**Films that contain aluminium: minimum direct gap, electron affinity and ionisation energy**

I calculated the minimum direct gap, electron affinity and ionisation energy of 14 films that contain aluminium with HSE06@PBE in GPAW 26.7.0, and the results are in the table below. I should mention that the geometries were relaxed with PBEsol before these calculations were done.

| crystal | crystal structure | film | minimum direct gap (eV) | electron affinity (eV) | ionisation energy (eV) |
|---|---|---|---|---|---|
| GaAlAs2(11-20) | R3m | 10.0 Å | 1.77 | 4.14 | 5.49 |
| AlSb(110) | zinc blende | 17.4 Å | 1.78 | 3.96 | 5.13 |
| AlGaS3(010) | Cm | 7.2 Å | 2.46 | 3.75 | 6.21 |
| Al2Ga2AsP2Cl3(100) | – | 10 Å, As at the surface | 2.26 | 3.73 | 5.75 |
| AlAs(11-20) | wurtzite | 10.0 Å | 2.42 | 3.65 | 5.85 |
| AlP(11-20) | wurtzite | 17.4 Å | 2.56 | 3.58 | 6.15 |
| AlInAsP(11-20) | P3m1 | 8.1 Å | 2.31 | 3.57 | 5.68 |
| AlGa2N3(11-20) | P3m1 | 6.3 Å | 3.24 | 3.53 | 6.70 |
| AlIn3P4(11-20) | P3m1 | 4.1 Å | 2.78 | 3.39 | 6.14 |
| GaAlN2(110) | P4/mmm | 16.6 Å | 2.64 | 3.11 | 5.12 |
| Al2GaN3(010) | Imm2 | 9.4 Å | 3.74 | 3.07 | 6.60 |
| AlBN2(11-20) | R3m | 5.7 Å | 4.13 | 2.31 | 6.20 |
| AlN(11-20) | P6_3/mmc | 9.9 Å | 3.22 | 2.29 | 5.51 |
| LiAlO2(11-20) | R-3m | 14.0 Å | 5.25 | 1.89 | 7.14 |

The electron affinity and the minimum direct gap mostly move in opposite directions here: when the electron affinity is larger, the minimum direct gap tends to be smaller. AlGaS3(010) and AlInAsP(11-20) go against this. The electron affinity of AlGaS3(010) is larger (3.75 eV against 3.57 eV), but its minimum direct gap is larger than that of AlInAsP(11-20) (2.46 eV against 2.31 eV). Of all the crystals here, GaAlAs2(11-20) has the largest electron affinity (4.14 eV), while LiAlO2(11-20) has the smallest (1.89 eV). The 4 crystals that contain arsenic have a mean electron affinity of 3.77 eV, the others one of 3.09 eV.